**Crystals of space group P3_121: band gaps**

Below you'll find the band gaps of 14 crystals of space group P3_121. Everything was calculated in GPAW at the LDA level. For the structures, we started from ones relaxed with PBEsol. Just to be clear, the mean atomic mass comes from the formula, not from the calculations.

| crystal | band gap (eV) | mean atomic mass (u) |
|---|---|---|
| HgTe | 0.00 | 164.09 |
| Te | 0.00 | 127.60 |
| HgS | 0.00 | 116.33 |
| Se | 0.31 | 78.97 |
| CdF2 | 1.96 | 50.14 |
| GeO2 | 3.31 | 34.88 |
| Al2O3 | 3.47 | 20.39 |
| ZnF2 | 3.58 | 34.46 |
| SrLi2SiO4 | 4.65 | 24.20 |
| MgF2 | 6.22 | 20.77 |
| BeCl2 | 6.23 | 26.64 |
| B2O3 | 6.25 | 13.92 |
| BeH2 | 6.42 | 3.68 |
| BeF2 | 7.98 | 15.67 |

The 3 crystals that contain beryllium have a mean band gap of 6.88 eV, the rest 2.70 eV. Crystals with a larger band gap mostly have a lower mean atomic mass. It doesn't hold for BeCl2 compared with Al2O3. Its band gap is larger (6.23 eV against 3.47 eV), yet its mean atomic mass, at 26.64 u, is higher than that of Al2O3, at 20.39 u.